**Computed net spin moment per atom, degree of spin polarisation near the Fermi level and density of states near the Fermi level for a set of crystals that contain tellurium**

We start with 12 crystals that contain tellurium. Their net spin moment per atom, degree of spin polarisation near the Fermi level and density of states near the Fermi level were calculated with PBE in VASP, and the table shows the results. The structures themselves come from an earlier relaxation with PBEsol, not from the method used for the properties. The mean atomic mass in the table is not a calculated result. It follows directly from the chemical formula.

```
crystal	net moment per atom (μB)	mean atomic mass (u)	degree of spin polarisation (%)	DOS within 0.2 eV of the Fermi level (states/eV per atom)
BaCrTeS (Pmm2)	1.00	87.2	99.8	0.3
KVTe2 (R3m)	0.50	86.3	97.2	1.0
Ga2FeTe4 (P-42m)	0.55	100.8	49.9	0.4
In2Co3Te2 (R-3m)	0.31	94.5	42.8	0.9
Cr2AlCuTe6 (R3)	0.51	96.0	26.4	0.5
CdCoTe2 (R3m)	0.46	106.6	18.2	0.7
Mn3CrTe4 (P-3m1)	1.83	90.9	15.0	0.9
TiNiBi2Te6 (R3)	0.14	129.0	13.8	0.5
CrReTe6 (P4/m)	0.21	125.5	13.7	0.8
MnNiTe2 (P-3m1)	0.81	92.2	9.6	0.6
ZnCoTe2 (R3m)	0.41	94.9	6.0	0.6
MnZnTe2 (P-3m1)	1.14	93.9	0.3	0.6
```

The mean atomic mass runs against the net spin moment per atom here. In most pairs of crystals, the one with the larger net spin moment per atom has the lower mean atomic mass. One exception is worth pointing out: MnZnTe2 has a larger net spin moment per atom than KVTe2 (1.14 μB against 0.50 μB), but its mean atomic mass is higher, 93.9 u compared with 86.3 u.